### Formation energy and mean nearest-neighbour distance for crystals that contain silicon

The formation energy and mean nearest-neighbour distance below were calculated for 15 crystals that contain silicon with r2SCAN, using VASP 6.6.1.

| crystal | structure | formation energy (eV/atom) | mean nearest-neighbour distance (Å) |
|---|---|---|---|
| Ir4SiGe3 | Pm | -0.4399 | 2.457 |
| Ti2Si3Ge | Aem2 | -0.2664 | 2.618 |
| Si5C | P-6m2 | 0.2772 | 2.130 |
| Al2SiO5 | Cmcm | -3.1510 | 1.774 |
| Si3Ge5Pb2 | Imm2 | 0.1556 | 2.465 |
| SiC3 | C2 | 0.9282 | 1.671 |
| Hf3WSi5Ge3 | P2 | -0.3244 | 2.614 |
| TaNb3Si8 | C222 | -0.4848 | 2.542 |
| IrSi | Pnma | -0.7361 | 2.409 |
| Ca4Si5Ge3 | R3m | -0.4661 | 2.658 |
| Ti5Pt3Si8 | Pm | -0.6017 | 2.477 |
| Si2GeSn2 | R3m | 0.1405 | 2.542 |
| VSi | Pnma | -0.4194 | 2.406 |
| ThSi | CsCl type | -0.3752 | 3.150 |
| Li2HgSiTe4 | I-42m | -0.5471 | 2.619 |

Of all entries, SiC3 has the highest formation energy (0.9282 eV/atom) and Al2SiO5 the lowest (-3.1510 eV/atom). Sorting by mean nearest-neighbour distance leaves the formation energy without a clear pattern.